### Computed density and volume per atom across crystals that contain antimony

What follows is a table of density and volume per atom for 17 crystals that contain antimony, computed with PBEsol in VASP. Mean atomic masses are taken from the formulas rather than calculated.

```
crystal             structure  density (g/cm³)  mean atomic mass (u)  volume per atom (Å³)
RbKSb2O6               P4/mmm            5.966                    46                 12.92
Li2CuSb               Heusler            5.419                    50                 15.26
Al3Ga6InSb2P12             C2            3.933                    51                 21.62
Al3Sb2N                  Imm2            4.473                    56                 20.94
CaZn2SbN                 Pmmm            5.830                    61                 17.47
Al2SbAs                  Ima2            3.998                    63                 26.02
Ag6BiSbO8                  P2            8.165                    69                 14.06
Co2Sb                  P4/nmm            9.613                    80                 13.80
GaInSbP                    Cm            5.247                    84                 26.68
Al2Ga2In4Sb3As5          Amm2            5.226                    87                 27.65
V6BiSb3                   R3m            8.350                    88                 17.50
ScGaSb2                  P3m1            4.671                    90                 31.84
Al3Ga2In5Sb6As4            Pm            5.188                    91                 29.20
Ga4CdSb4Se                R3m            5.577                    96                 28.50
Ga2InBiSb2               P3m1            6.188                   118                 31.61
YbNiSb           half-Heusler            9.565                   118                 20.46
AuSbSe2                  P3m1            6.950                   119                 28.47
```

Of all entries, ScGaSb2 shows the largest volume per atom, 31.84 Å³, and RbKSb2O6 the smallest, 12.92 Å³. Crystals with a higher mean atomic mass mostly have a larger volume per atom as well, though not in every case. Co2Sb goes against this: its mean atomic mass is higher than that of Al3Ga6InSb2P12 (80 u against 51 u), yet its volume per atom is smaller, 13.80 Å³ against 21.62 Å³. The mean atomic mass of Al2Ga2In4Sb3As5 (87 u) is close to that of V6BiSb3 (88 u). Their volume per atom, however, is 27.65 Å³ and 17.50 Å³ respectively. If you take the 7 crystals that contain gallium, their volume per atom averages 28.16 Å³, while the rest come to 18.69 Å³.